Point defects in crystals that contain cadmium: outward shift of the neighbours, defect formation energy and maximum shift of a host atom

The table below lists outward shift of the neighbours, defect formation energy and maximum shift of a host atom for 19 point defects in crystals that contain cadmium, calculated with SevenNet-0+D3(BJ) in SevenNet.

| crystal | crystal structure | defect | mean outward shift of neighbours (Å) | defect formation energy (eV) | max. shift of a host atom (Å) |
|---|---|---|---|---|---|
| MgCd4Te2Se3 | Cm | Te vacancy (next to 4 Cd), cell of 29 atoms | −0.5 | 2.21 | 0.94 |
| Cd4TeSe3 | P-43m | Te vacancy, cell of 31 atoms | −0.6 | 2.29 | 0.81 |
| CdSe | wurtzite | Se vacancy, cell of 35 atoms | −0.4 | 1.50 | 0.71 |
| Cd3SeS2 | P3m1 | S vacancy (site 4 of 4), cell of 35 atoms | −0.2 | 2.89 | 0.68 |
| Cd2SnO4 | Pbam | Cd vacancy, cell of 27 atoms | 0.1 | 4.25 | 0.66 |
| ZnCdO2 | R3m | O vacancy (next to 1 Cd and 3 Zn), cell of 27 atoms | 0.1 | 3.51 | 0.52 |
| MgZn4CdO6 | P3m1 | Zn vacancy (site 2 of 4), cell of 35 atoms | 0.4 | 5.30 | 0.39 |
| ZnCdSe2 | Pmc2_1 | Cd vacancy, cell of 31 atoms | −0.3 | 2.22 | 0.35 |
| Zn3CdO4 | P3m1 | Zn vacancy (site 3 of 3), cell of 31 atoms | 0.2 | 5.25 | 0.32 |
| Zn5CdO6 | P3m1 | O vacancy (site 5 of 6), cell of 35 atoms | −0.1 | 4.44 | 0.30 |
| ZnCdSn2O6 | R3 | Cd vacancy, cell of 39 atoms | 0.0 | 4.81 | 0.24 |
| Al2CdS4 | I-4 | Cd vacancy, cell of 34 atoms | −0.2 | 3.18 | 0.23 |
| CdF2 | fluorite | Cd vacancy, cell of 23 atoms | 0.2 | 7.30 | 0.19 |
| Zn3CdHg3Te7 | R3m | Zn-on-Hg antisite (site 2 of 3), cell of 42 atoms | −0.2 | −0.61 | 0.18 |
| KCdSb | P4/nmm | Sb-on-Cd antisite, cell of 24 atoms | 0.1 | 0.78 | 0.15 |
| In2CdO4 | spinel | O vacancy, cell of 27 atoms | 0.0 | 3.97 | 0.13 |
| CaCdSi2O6 | C2/c | Cd-on-Ca antisite, cell of 40 atoms | 0.0 | 4.64 | 0.11 |
| CdPtF6 | R-3 | Cd vacancy, cell of 31 atoms | 0.0 | 5.75 | 0.06 |
| CdAl2O4 | spinel | Cd vacancy, cell of 27 atoms | 0.0 | 4.89 | 0.06 |

Of all entries, the Cd vacancy in CdF2 shows the highest defect formation energy (7.30 eV) and the Zn-on-Hg antisite in Zn3CdHg3Te7 the lowest (−0.61 eV). There is a tendency for defect formation energy and outward shift of the neighbours to go up together, with some exceptions. The tendency does not hold for the O vacancy in Zn5CdO6 and the Sb-on-Cd antisite in KCdSb. Although the O vacancy in Zn5CdO6 has the higher defect formation energy, 4.44 eV compared with 0.78 eV, its outward shift of the neighbours of −0.1 Å is smaller than the 0.1 Å of the Sb-on-Cd antisite in KCdSb. Among the 3 crystals that contain tellurium, the mean defect formation energy is 1.30 eV, compared with 4.04 eV for the remaining ones. All defects are taken as neutral. Their energies refer to atoms exchanged with the pure elements.